## Density and volume per atom of crystals of three elements

For this part of the report, 10 crystals of three elements were calculated with WC in SIESTA 5.4.2, and their density and volume per atom are given in the table. The mean atomic mass in the table was not a result of the calculations but followed directly from the formula of each crystal.

\begin{tabular}{lrrrr}
\hline
crystal & structure & density (g/cm³) & mean atomic mass (u) & volume per atom (Å³) \\
\hline
LaRh3B & Pm-3m & 9.95 & 91.69 & 15.31 \\
CuAg2Sn3 & R-3c & 8.21 & 105.90 & 21.43 \\
La8SnPb5 & I-4 & 8.03 & 161.86 & 33.45 \\
Pd4Si3Ge & Pm & 8.00 & 72.82 & 15.12 \\
Ni4Si3Ge & Pmm2 & 6.89 & 48.96 & 11.80 \\
In4SbAs3 & P-43m & 5.52 & 100.73 & 30.31 \\
MgCdTe2 & I-42d & 4.76 & 97.98 & 34.16 \\
Li2AgF3 & C2/m & 4.64 & 29.79 & 10.67 \\
ZnGe4S5 & I4/mmm & 4.52 & 51.62 & 18.97 \\
Al3As2N & Imm2 & 3.76 & 40.80 & 18.04 \\
\hline
\end{tabular}

The largest volume per atom in the table was found for MgCdTe2, at 34.16 Å³, while the smallest volume per atom was that of Li2AgF3, at 10.67 Å³. Crystals with a larger volume per atom tended to have a higher mean atomic mass as well. An exception to this was MgCdTe2: its volume per atom (34.16 Å³) was larger than that of CuAg2Sn3 (21.43 Å³), but its mean atomic mass (97.98 u) was lower than that of CuAg2Sn3 (105.90 u).